Using LDA in VASP 6.6.1, we calculated the maximum atomic spin moments of 13 crystals of three elements, and the results are listed below. For the record, PBE was used to relax the crystal structures before these values were calculated. Unlike the other columns, the mean atomic mass comes straight from the formula rather than from the calculations.

```json
[
  {"crystal": "V3Zn8Pt (P4/mmm)", "mean atomic mass (u)": 72.6, "max. spin moment of an atom (μB)": 0.000},
  {"crystal": "Ti3Al2Cu (P2/m)", "mean atomic mass (u)": 43.5, "max. spin moment of an atom (μB)": 0.000},
  {"crystal": "AgPtRu4 (P4/mmm)", "mean atomic mass (u)": 117.9, "max. spin moment of an atom (μB)": 0.000},
  {"crystal": "Nb3Co5Ni3 (Cm)", "mean atomic mass (u)": 68.1, "max. spin moment of an atom (μB)": 0.348},
  {"crystal": "TiVO4 (Cm)", "mean atomic mass (u)": 27.1, "max. spin moment of an atom (μB)": 0.954},
  {"crystal": "Cr2CuS4 (C2/m)", "mean atomic mass (u)": 42.3, "max. spin moment of an atom (μB)": 1.095},
  {"crystal": "V3Zn8Ag (P4/mmm)", "mean atomic mass (u)": 65.3, "max. spin moment of an atom (μB)": 1.372},
  {"crystal": "Co4NiCu3 (P2)", "mean atomic mass (u)": 60.6, "max. spin moment of an atom (μB)": 1.574},
  {"crystal": "Cr2Fe2Ni (Fmm2)", "mean atomic mass (u)": 54.9, "max. spin moment of an atom (μB)": 2.277},
  {"crystal": "Fe2CoPt (Immm)", "mean atomic mass (u)": 91.4, "max. spin moment of an atom (μB)": 2.717},
  {"crystal": "Mn3SnO (R-3m)", "mean atomic mass (u)": 59.9, "max. spin moment of an atom (μB)": 2.780},
  {"crystal": "HfFe2O4 (spinel)", "mean atomic mass (u)": 50.6, "max. spin moment of an atom (μB)": 3.547},
  {"crystal": "Mn5CdSe6 (C2/m)", "mean atomic mass (u)": 71.7, "max. spin moment of an atom (μB)": 3.958}
]
```

In this table, maximum atomic spin moment and mean atomic mass show no clear relation to each other.